# Results for films that contain cadmium: minimum direct gap and electron affinity

For 15 films that contain cadmium, minimum direct gap and electron affinity were calculated with PBEsol using VASP 6.6.1. The results are given below.

| crystal | crystal structure | film | minimum direct gap (eV) | electron affinity (eV) |
|---|---|---|---|---|
| Li2CdSiO4(100) | C2/m | 9.6 Å | 2.21 | 0.9 |
| CaCdAsBr(11-20) | P-6m2 | 4.8 Å | 1.96 | 2.9 |
| CdTe(110) | zinc blende | 4.6 Å | 1.99 | 3.4 |
| Cd4HgTe4Se(100) | Imm2 | 4.5 Å | 1.80 | 3.6 |
| Zn2CdSe3(10-10) | P6_3mc | 3.5 Å | 1.92 | 3.6 |
| Zn2Cd2TeS3(11-20) | – | 8 Å, Te at the surface | 2.16 | 3.7 |
| Cd5SeS4(11-20) | R3m | 4.2 Å | 2.05 | 3.9 |
| Mg3ZnCd2Te6(010) | Cm | 20.4 Å | 1.62 | 3.9 |
| CdZnS2(110) | I-42d | 7.9 Å | 2.00 | 4.0 |
| Cd2HgS3(11-20) | P3m1 | 4.1 Å | 1.75 | 4.0 |
| Cd3HgTe4(010) | Cm | 11.5 Å | 1.18 | 4.1 |
| CdHgS2(11-20) | R3m | 4.1 Å | 1.62 | 4.1 |
| Cd5Se2S3(010) | Cm | 6.3 Å | 1.63 | 4.1 |
| ZnCdHgS3(11-20) | P3m1 | 6.0 Å | 1.57 | 4.3 |
| CdHgTeSe(11-20) | – | 9 Å, Se at the surface | 0.72 | 4.6 |

- Where the electron affinity is larger, the minimum direct gap is usually smaller.
- The tendency does not hold for Zn2Cd2TeS3(11-20) compared with CaCdAsBr(11-20). With electron affinity values of 3.7 eV and 2.9 eV, their minimum direct gaps are 2.16 eV and 1.96 eV, so the minimum direct gap of Zn2Cd2TeS3(11-20) is larger.
- Likewise, CdZnS2(110) has a larger electron affinity than Cd4HgTe4Se(100) (4.0 eV against 3.6 eV) and yet a minimum direct gap that is larger (2.00 eV against 1.80 eV).
- Li2CdSiO4(100) has the largest minimum direct gap, at 2.21 eV. CdHgTeSe(11-20) has the smallest, at 0.72 eV.